## Table of electron affinity and band gap for films that contain gallium

The table below lists electron affinity and band gap for 10 films that contain gallium, calculated with optB88-vdW in SIESTA. Geometries come from an earlier relaxation with PBE.

| crystal | crystal structure | film | electron affinity (eV) | band gap (eV) |
|---|---|---|---|---|
| Al2GaP3(010) | Cc | 5.8 Å | 5.075 | 0.46 |
| Al2Ga3P5(11-20) | R3m | 5.8 Å | 5.030 | 0.59 |
| AlGa2As3(010) | Imm2 | 6.1 Å | 4.892 | 0.46 |
| AlGaInP3(010) | Imm2 | 8.0 Å | 4.144 | 1.31 |
| GaInAs2(11-20) | P3m1 | 8.4 Å | 4.069 | 1.13 |
| LiGaSe2(11-20) | R3m | 4.1 Å | 3.631 | 2.65 |
| BaGa2As2(010) | P2_1/c | 20.2 Å | 3.574 | 0.67 |
| NaGaSe2(101) | I4/mcm | 7.4 Å | 3.432 | 1.98 |
| LiGaS2(110) | I-42d | 4.0 Å | 3.360 | 3.14 |
| ScAlGaN3(010) | Imm2 | 6.6 Å | 2.751 | 1.93 |

Of the crystals, 3 contain arsenic. Their band gap averages 0.75 eV, against 1.72 eV for the remainder. Crystals with a larger band gap mostly have a smaller electron affinity. Compare AlGaInP3(010) and BaGa2As2(010): AlGaInP3(010) has the larger band gap (1.31 eV, 0.67 eV), yet its electron affinity of 4.144 eV is larger than that of BaGa2As2(010), 3.574 eV.